# Computed shear modulus and longitudinal speed of sound for a set of crystals of three elements

This table summarises the shear modulus and longitudinal speed of sound of 12 crystals of three elements. Each value comes from a PBEsol calculation run in the unnamed code.

| crystal | structure | shear modulus (GPa) | longitudinal speed of sound (km/s) |
|---|---|---|---|
| LiAsSe2 | C2/m | 19.0 | 3.38 |
| CuAg2Sn | Pm | 29.2 | 3.86 |
| In2CoCu | Heusler | 37.5 | 4.31 |
| Ir3Sn2S2 | R-3m | 66.1 | 4.36 |
| ZnNiGe2 | P-3m1 | 40.8 | 4.63 |
| LaPd2Si3 | P6/mmm | 37.9 | 5.07 |
| Zr6TeSe5 | P-62m | 75.9 | 5.52 |
| Ti2Al5Ag | Amm2 | 62.8 | 6.63 |
| AlCuMo | Imma | 113.9 | 6.70 |
| CaRuO3 | Cmcm | 86.3 | 7.13 |
| ZrGeO4 | P4/nbm | 76.3 | 7.39 |
| Al2SiO5 | Cmcm | 122.3 | 10.32 |

On the whole, the longitudinal speed of sound tends to rise with the shear modulus. The tendency does not hold for Ir3Sn2S2 and LaPd2Si3. The shear modulus is 66.1 GPa for Ir3Sn2S2 and 37.9 GPa for LaPd2Si3, while the longitudinal speed of sound is 4.36 km/s and 5.07 km/s respectively, so the longitudinal speed of sound of Ir3Sn2S2 is lower. For the 3 entries that contain aluminium, the mean shear modulus comes to 99.7 GPa. For all other entries it is 52.1 GPa. In terms of shear modulus, the extremes are Al2SiO5 (122.3 GPa) and LiAsSe2 (19.0 GPa).